# Crystals that contain selenium: calculated density, volume per atom and band gap

Below are calculated values of the density, volume per atom and band gap for 10 crystals that contain selenium, obtained with PBEsol in the unnamed code. The column of mean atomic masses is derived from the formulas, not from the calculations.

| crystal | structure | mean atomic mass (u) | density (g/cm³) | volume per atom (Å³) | band gap (eV) |
|---|---|---|---|---|---|
| Te5Se3 | I4/mmm | 109 | 6.58 | 27.581 | 0.0 |
| Sn3TeSeS | P3m1 | 99 | 6.14 | 26.823 | 0.0 |
| LaScSe3 | Pnma | 84 | 5.62 | 24.850 | 1.2 |
| Al2HgSe2 | R-3m | 82 | 5.13 | 26.684 | 1.1 |
| AlAgSiTe2Se2 | C2 | 82 | 5.11 | 26.751 | 1.5 |
| Na4Sb4Se7S | R3m | 73 | 4.84 | 24.967 | 0.6 |
| Mg4Te3Se | Pm-3m | 70 | 4.74 | 24.468 | 0.4 |
| ScGaCu2Se4 | I-4 | 70 | 5.15 | 22.490 | 1.1 |
| AlGaCuSe4 | I-4 | 68 | 5.02 | 22.515 | 0.0 |
| Li2ZnSiSe2S2 | C2 | 41 | 3.37 | 20.304 | 2.2 |

The largest volume per atom in the table belongs to Te5Se3, at 27.581 Å³, while Li2ZnSiSe2S2 has the smallest, at 20.304 Å³. There is a general tendency for the volume per atom to be larger where the mean atomic mass is higher.

LaScSe3 and Al2HgSe2 run against this tendency. Although the mean atomic mass of LaScSe3 is higher, 84 u as against 82 u, its volume per atom (24.850 Å³) is smaller than that of Al2HgSe2 (26.684 Å³). For the 4 crystals that contain tellurium, the mean volume per atom comes to 26.406 Å³, and for the rest it comes to 23.635 Å³.

Calculated band gaps at the PBEsol level tend to be smaller than measured ones.